# Tungsten vacancies and their calculated defect formation energy and maximum shift of a host atom

Calculations with PET-OMat-S in UPET 0.3.1 provide the defect formation energy and maximum shift of a host atom of the 12 tungsten vacancies compiled below.

| crystal | crystal structure | defect | defect formation energy (eV) | max. shift of a host atom (Å) |
|---|---|---|---|---|
| W | bcc | W vacancy, cell of 31 atoms | 3.28 | 0.03 |
| HfTi5W2C8 | C2/m | W vacancy, cell of 31 atoms | 3.90 | 0.05 |
| ZrHfW4 | F-43m | W vacancy, cell of 23 atoms | 3.52 | 0.04 |
| W3MoSi8 | P2/m | W vacancy (site 2 of 2), cell of 23 atoms | 3.51 | 0.06 |
| WSe2 | – | W vacancy, sheet, cell of 35 atoms | 2.42 | 0.07 |
| W2MoS6 | – | W vacancy (site 2 of 2), sheet, cell of 26 atoms | 6.07 | 0.05 |
| WSiGe | I4mm | W vacancy, cell of 26 atoms | 2.40 | 0.13 |
| Al5NiW2 | P4/mmm | W vacancy (next to 12 Al), cell of 31 atoms | 0.26 | 0.53 |
| WMo | C2/m | W vacancy (next to 2 Mo and 6 W), cell of 23 atoms | 3.27 | 0.03 |
| NbW2CN2 | P3m1 | W vacancy (next to 3 C and 3 N), cell of 23 atoms | 2.78 | 0.09 |
| ZrWN2 | P-6m2 | W vacancy, cell of 31 atoms | −1.28 | 0.36 |
| AlWBi | I4mm | W vacancy, cell of 26 atoms | −0.33 | 0.16 |

The defect formation energy of the W vacancy in W2MoS6, 6.07 eV, is the highest defect formation energy in the set. At the other end lies the W vacancy in ZrWN2, with −1.28 eV. Across the table, defect formation energy and maximum shift of a host atom tend to run in opposite directions: crystals with a higher defect formation energy mostly have a smaller maximum shift of a host atom. The W vacancy in HfTi5W2C8 and the W vacancy in W run counter to this trend. The defect formation energy is 3.90 eV for the W vacancy in HfTi5W2C8 and 3.28 eV for the W vacancy in W, whereas the maximum shift of a host atom is 0.05 Å and 0.03 Å, so that the maximum shift of a host atom of the W vacancy in HfTi5W2C8 is larger despite its higher defect formation energy. Averaged over the 3 crystals that contain molybdenum, the defect formation energy is 4.28 eV. For the remaining crystals, the mean is 1.88 eV.

Only neutral defects are treated, and their energies are referenced to the pure elements, with which atoms are exchanged.